For 14 crystals of space group P3m1, the mean nearest-neighbour distance, maximum zone-centre phonon frequency without LO shift and density given here were computed with PET-MAD-S 1.6, using UPET 0.3.1. The mean atomic mass in the table is not a calculated result but follows directly from the chemical formula.

| crystal | mean nearest-neighbour distance (Å) | max. phonon at Γ, no LO shift (cm⁻¹) | mean atomic mass (u) | density (g/cm³) |
|---|---|---|---|---|
| Li2ICl | 2.46 | 390 | 44 | 2.79 |
| MgZn3Se2S2 | 2.40 | 370 | 55 | 4.19 |
| Si2GeSn | 2.46 | 447 | 62 | 4.22 |
| YAl4InN6 | 1.93 | 846 | 33 | 4.40 |
| Zn5Cd3S8 | 2.38 | 348 | 58 | 4.41 |
| Al3Ga3PN5 | 1.96 | 773 | 33 | 4.47 |
| Al3InN4 | 1.91 | 816 | 31 | 4.49 |
| CdCu3S4 | 2.28 | 331 | 54 | 4.72 |
| AlBSbN | 1.99 | 1152 | 43 | 4.81 |
| Na2AuBr2Cl | 2.86 | 209 | 73 | 4.92 |
| AlGa4InAs6 | 2.47 | 373 | 73 | 5.06 |
| GaInTeSe | 2.68 | 158 | 98 | 5.11 |
| ZrHfCN | 2.27 | 690 | 74 | 9.93 |
| TiWN | 2.09 | 565 | 82 | 11.32 |

At 1152 cm⁻¹, the maximum zone-centre phonon frequency without LO shift of AlBSbN is the highest listed, whereas that of GaInTeSe, at 158 cm⁻¹, is the lowest. The mean nearest-neighbour distance and the maximum zone-centre phonon frequency without LO shift largely move against each other, and a lower maximum zone-centre phonon frequency without LO shift is found mostly among the crystals whose mean nearest-neighbour distance is larger.

Compare Li2ICl with CdCu3S4. The former has the larger mean nearest-neighbour distance, 2.46 Å against 2.28 Å, but its maximum zone-centre phonon frequency without LO shift is higher, 390 cm⁻¹ against 331 cm⁻¹. Another departure from the trend appears with Si2GeSn and Zn5Cd3S8. Although the mean nearest-neighbour distance of Si2GeSn is larger (2.46 Å compared with 2.38 Å for Zn5Cd3S8), its maximum zone-centre phonon frequency without LO shift (447 cm⁻¹) is higher than that of Zn5Cd3S8 (348 cm⁻¹). Taking only the 6 crystals that contain nitrogen, the maximum zone-centre phonon frequency without LO shift averages 807 cm⁻¹, whereas the others average 328 cm⁻¹.